### Mean nearest-neighbour distance and surface energy across films with (11-20) faces

Below are mean nearest-neighbour distance and surface energy of 7 films with (11-20) faces. All values come from PET-OMAD-S calculations in UPET 0.3.1.

```
crystal            crystal structure   film  mean nearest-neighbour distance (Å)  surface energy (J/m²)
S(11-20)                       Pm-3m  5.3 Å                                2.414                    0.0
Rb2PdC2(11-20)                 P-3m1  5.3 Å                                2.077                    0.2
Zn2TeSe(11-20)                  P3m1  6.2 Å                                2.441                    0.3
CuAuSn2(11-20)                 P-3m1  4.3 Å                                2.594                    0.8
ZrHfRu2Sb2(11-20)                R3m  4.4 Å                                2.502                    1.5
TiSiC2(11-20)                 P6_3mc  8.0 Å                                1.885                    1.9
ScNbC2(11-20)                   R-3m  7.9 Å                                2.146                    3.2
```

The largest mean nearest-neighbour distance is found for CuAuSn2(11-20) and the smallest mean nearest-neighbour distance for TiSiC2(11-20), at 2.594 Å and 1.885 Å. The mean nearest-neighbour distance and the surface energy show no clear relation in this table.